Computed minimum direct gaps for crystals that contain tellurium

The values in this table come from G0W0@HSE06 calculations in VASP 6.6.1 and cover the minimum direct gaps of 8 crystals that contain tellurium. All calculations use structures relaxed beforehand with r2SCAN. The mean atomic mass in the table follows from the formula and is not a calculated result.

```
crystal            mean atomic mass (u)  minimum direct gap (eV)
Sn2PbTe3 (P-3m1)                    138                     0.60
In2TeSe (Fmmm)                      109                     0.61
Pb3Te2Se (I4/mmm)                   159                     0.86
MgSnPbTe3 (P3m1)                    122                     1.06
InCu2BTe4 (I-4)                      95                     1.72
ZnBeTeSe (Pmm2)                      70                     2.78
TeO3 (R-3c)                          44                     3.87
MgTe (wurtzite)                      76                     4.16
```

The minimum direct gap ranges from 0.60 eV for Sn2PbTe3 to 4.16 eV for MgTe. Where the mean atomic mass is higher, the minimum direct gap is mostly smaller. Pb3Te2Se departs from this tendency: its mean atomic mass is higher than that of Sn2PbTe3 (159 u against 138 u), yet its minimum direct gap is larger (0.86 eV against 0.60 eV). The 3 crystals that contain lead have a mean minimum direct gap of 0.84 eV, the others a mean of 2.63 eV.